### The density of states near the Fermi level and formation energy of crystals of space group P4/nmm

The calculations cover 13 crystals of space group P4/nmm. They were run with PBE in VASP. The table collects the resulting density of states near the Fermi level and formation energy. Unlike the other columns, the mean atomic mass is not computed. It is taken from the formula.

\begin{tabular}{lrrr}
\hline
crystal & mean atomic mass (u) & DOS within 0.2 eV of the Fermi level (states/eV per atom) & formation energy (eV/atom) \\
\hline
NaAlGe & 40.87 & 0.146 & -0.1987 \\
LaAgBiSb & 144.38 & 0.279 & -0.6972 \\
Cu2As & 67.34 & 0.358 & 0.0148 \\
HfTaN2 & 96.86 & 0.359 & -1.3038 \\
Pt2Sb & 170.64 & 0.478 & -0.1910 \\
TaRuGe & 118.22 & 0.478 & -0.1424 \\
LiFeP & 31.25 & 0.515 & -0.6733 \\
LaMgBiSb & 123.49 & 0.519 & -0.7050 \\
NaScInHg & 95.84 & 0.563 & -0.2415 \\
VAlN & 30.64 & 0.578 & -0.6085 \\
SrPt2As2 & 125.52 & 0.628 & -0.7573 \\
PdMoGe & 91.67 & 0.666 & -0.0987 \\
YReSi & 101.07 & 0.853 & -0.4946 \\
\hline
\end{tabular}

The density of states near the Fermi level does not follow the formation energy in any clear way. Neither rises nor falls with the other. YReSi has the highest density of states near the Fermi level here, 0.853 states/eV per atom. NaAlGe has the lowest, 0.146 states/eV per atom.